We calculated minimum direct gaps for 17 crystals that contain gallium with PBE+D3, running Quantum ESPRESSO. The values follow. Before these calculations, all structures had been relaxed with PBEsol. Mean atomic masses come from the formulas, not from the calculations.

```
crystal,structure,minimum direct gap (eV),mean atomic mass (u)
RbGaH4,I-4m2,3.856,27
GaBP2,P3m1,1.026,36
GaAlP2,R3m,1.877,40
GaN,wurtzite,1.964,42
AlGaIn2O6,Cm,1.948,42
Ga2S3,R-3c,0.841,47
GaP,wurtzite,1.388,50
GaP,zinc blende,1.888,50
GaP,R-3m,1.256,50
GaInN2,R3m,0.226,53
Ga2AsP,R3m,1.014,61
GaInP2,R3m,0.726,62
Ga4SbAsP2,I-4,0.761,67
AlGa2Sb2As,P3m1,0.223,81
GaCuTeSe,Cc,0.277,85
GaAlSb2,P3m1,0.333,85
Al2Ga2InSb5,Imm2,0.340,92
```

Of all entries, RbGaH4 has the largest minimum direct gap (3.856 eV) and AlGa2Sb2As the smallest (0.223 eV). Where the minimum direct gap is larger, the mean atomic mass is mostly lower. GaP (zinc blende) and GaBP2 go against this tendency. The minimum direct gap of GaP (zinc blende) is 1.888 eV and that of GaBP2 is 1.026 eV, but the mean atomic mass of GaP (zinc blende), 50 u, is higher than that of GaBP2, 36 u. The minimum direct gap averages 0.414 eV among the 4 crystals that contain antimony and 1.407 eV among the rest. GaInN2 and AlGa2Sb2As match in minimum direct gap (0.226 eV against 0.223 eV) but not in mean atomic mass (53 u against 81 u).